## Gap between filled and empty levels and maximum atomic spin moment for a set of point defects in crystals that contain iron

This table contains 11 point defects in crystals that contain iron. Their gap between filled and empty levels and maximum atomic spin moment were computed with LDA in CP2K. Relaxation of the crystal structures had been carried out with PBEsol before these calculations.

\begin{tabular}{lrrrr}
\hline
crystal & crystal structure & defect & gap between filled and empty levels (eV) & max. spin moment of an atom (μB) \\
\hline
ScFeBi2O6 & R3 & Cd-doped, cell of 30 atoms & 0.00 & 4.06 \\
FeSbO3 & R3m & Sb vacancy, cell of 29 atoms & 0.00 & 3.84 \\
Ga3Fe & P4\_2/mnm & 12.5\% Mn & 0.00 & 0.98 \\
FePO3 & R3m & Fe vacancy, cell of 39 atoms & 0.00 & 3.91 \\
LaFeBi2O6 & R3 & Mg-doped, cell of 40 atoms & 0.00 & 4.06 \\
La2AlFeO6 & R-3 & La vacancy, cell of 39 atoms & 0.08 & 4.04 \\
AlFeBi2O6 & R3 & Ge-doped, cell of 40 atoms & 0.15 & 4.06 \\
Fe3PO7 & R3m & 14.3\% F & 0.17 & 4.05 \\
AlFeAs2O6 & R3m & As-on-Fe antisite, cell of 40 atoms & 0.32 & 4.09 \\
La3FeO6 & Cmc2\_1 & 4.17\% N & 0.47 & 3.90 \\
FeBO3 & R-3c & B-on-Fe antisite, cell of 40 atoms & 0.79 & 4.02 \\
\hline
\end{tabular}

In the present data, the gap between filled and empty levels and the maximum atomic spin moment are not related in any evident way.